This table gives calculated volume per atom and density of 9 crystals that contain tantalum. The calculations were done with PBE in VASP. Unlike the other values, the mean atomic mass comes directly from the formula.

| crystal | structure | mean atomic mass (u) | volume per atom (Å³) | density (g/cm³) |
|---|---|---|---|---|
| TaSi2 | R3m | 79 | 19.5 | 6.72 |
| TaRuGe3 | Cmmm | 100 | 18.6 | 8.91 |
| Ta5Si | I422 | 155 | 17.9 | 14.42 |
| TaPtGe4 | Cm | 111 | 17.8 | 10.39 |
| ZrTa2C2 | C2/m | 95 | 13.6 | 11.68 |
| Ta2N3 | Ia-3 | 81 | 11.8 | 11.37 |
| TaW3O4 | Im-3m | 100 | 11.3 | 14.60 |
| Ta2C3 | P4/mmm | 80 | 10.4 | 12.67 |
| TaH | I-4m2 | 91 | 10.4 | 14.55 |

- Volume per atom and density mostly change in opposite directions, with larger volumes per atom going along with lower densities.
- Ta5Si and Ta2N3 go against this. Ta5Si has the larger volume per atom (17.9 Å³ against 11.8 Å³), yet its density, 14.42 g/cm³, is higher than that of Ta2N3, 11.37 g/cm³.
- The higher density of Ta5Si comes from the mass of its atoms. They weigh 155 u on average, against 81 u for Ta2N3. This more than offsets the larger volume per atom of Ta5Si, because density is mean atomic mass over volume per atom.
- Similar volume per atom does not mean similar density: Ta5Si and TaPtGe4 have volumes per atom of 17.9 Å³ and 17.8 Å³, yet densities of 14.42 g/cm³ and 10.39 g/cm³.